# Table of band gaps, crystals of four elements

Set: 9 crystals of four elements. Quantities: band gaps. Source: PBE+U+D3 calculations in SIESTA 5.4.2. The crystal structures were relaxed beforehand with PBEsol. The column of mean atomic mass needs no calculation. The formula fixes it.

| crystal | structure | band gap (eV) | mean atomic mass (u) |
|---|---|---|---|
| Cu2GeSnO6 | R3 | 0.000 | 41.4 |
| AlInCu2O4 | C2/m | 1.110 | 41.6 |
| CuAsC2O6 | R-3 | 1.378 | 25.8 |
| CuSbC2O6 | R-3 | 1.578 | 30.5 |
| LaCuSeO | P4/nmm | 1.869 | 74.4 |
| Mg2GeSnO6 | R3 | 2.536 | 33.6 |
| LaCuC2O6 | R-3 | 1.837 | 32.2 |
| CuBiC2O6 | R-3 | 1.671 | 39.3 |
| Cd2GeSnO6 | R3 | 0.865 | 51.2 |

The band gap is largest for Mg2GeSnO6 and smallest for Cu2GeSnO6. The two values are 2.536 eV and 0.000 eV. Plotted against the band gap, the mean atomic mass shows no clear pattern. The band gap hardly separates LaCuSeO (1.869 eV) from LaCuC2O6 (1.837 eV). The mean atomic mass does, at 74.4 u and 32.2 u.